The table lists the surface energy and work function of 21 films that contain copper, calculated with PBEsol in VASP.

```
crystal,crystal structure,film,surface energy (J/m²),work function (eV)
ZnCu6(100),C2/m,10.3 Å,1.83,4.559
NiCu2Pt(010),Cm,6.6 Å,2.14,4.757
Al3Cu(010),R-3m,7.0 Å,1.16,4.192
CoCuPt2(110),Pmmm,8.6 Å,1.92,5.285
CuAuSn2(11-20),P-6m2,4.2 Å,0.81,4.423
Al3CuAg(11-20),P3m1,8.4 Å,0.96,4.470
CoCuSiGe(010),Pmc2_1,17.2 Å,1.72,4.075
ZnCuO2(110),Pmma,6.0 Å,0.98,4.532
AlCuRu(110),half-Heusler,9.9 Å,0.10,3.788
Cu2SnBi(11-20),P-6m2,4.2 Å,0.72,4.490
Al2CuIr(10-10),P6_3mc,3.6 Å,2.29,4.562
In4CuAg(100),I422,10.2 Å,0.71,4.042
VCoCu(010),Imm2,7.0 Å,3.03,4.577
MgCu3(11-20),R-3m,5.4 Å,1.15,3.834
NiCu5(110),P4/mmm,3.6 Å,1.96,4.901
NiCu2Ag(010),P2_1/m,6.6 Å,1.58,4.466
AlCu(010),P2_1/m,4.1 Å,1.56,4.313
In2Cu(010),C2/m,8.6 Å,0.62,4.075
Ni2CuIr(110),Pmmm,8.4 Å,2.23,5.318
CuH(10-10),wurtzite,4.9 Å,0.58,4.227
AlNiCu2(11-20),R-3m,5.2 Å,1.68,4.314
```

The work function is largest for Ni2CuIr(110), at 5.318 eV, and smallest for AlCuRu(110), at 3.788 eV. The work function and the surface energy tend to go up and down together across the table. The tendency does not hold for CoCuSiGe(010) and Cu2SnBi(11-20). Although CoCuSiGe(010) has a higher surface energy (1.72 J/m², against 0.72 J/m² for Cu2SnBi(11-20)), its work function of 4.075 eV is smaller than the 4.490 eV of Cu2SnBi(11-20). Among the 5 crystals that contain nickel, the work function averages 4.751 eV. Among the remaining crystals it averages 4.340 eV.